Computed values of density of states near the Fermi level and net spin moment per atom for films with (001) faces

The following table gives 7 films with (001) faces together with their density of states near the Fermi level and net spin moment per atom, as obtained from LDA calculations run in SIESTA. Before these calculations, the structures had been relaxed with another method, PBE.

| crystal | crystal structure | film | DOS within 0.2 eV of the Fermi level (states/eV per atom) | net moment per atom (μB) |
|---|---|---|---|---|
| Fe(001) | bcc | 5.7 Å | 1.512 | 2.7 |
| MnFe2CoNi2(001) | P2/m | 6.1 Å | 0.886 | 2.0 |
| Fe2Ni3(001) | Immm | 19.0 Å | 0.969 | 1.4 |
| Co3Ir2(001) | Immm | 6.5 Å | 1.805 | 1.1 |
| MnP(001) | Pnma | 8.8 Å | 0.743 | 0.8 |
| Ni3Pt(001) | C2/c | 3.7 Å | 1.844 | 0.7 |
| CoAs(001) | Pnma | 11.7 Å | 0.532 | 0.0 |

If you compare the net spin moment per atom with the density of states near the Fermi level crystal by crystal, no clear trend appears. The density of states near the Fermi level ranges from 0.532 states/eV per atom for CoAs(001) up to 1.844 states/eV per atom for Ni3Pt(001).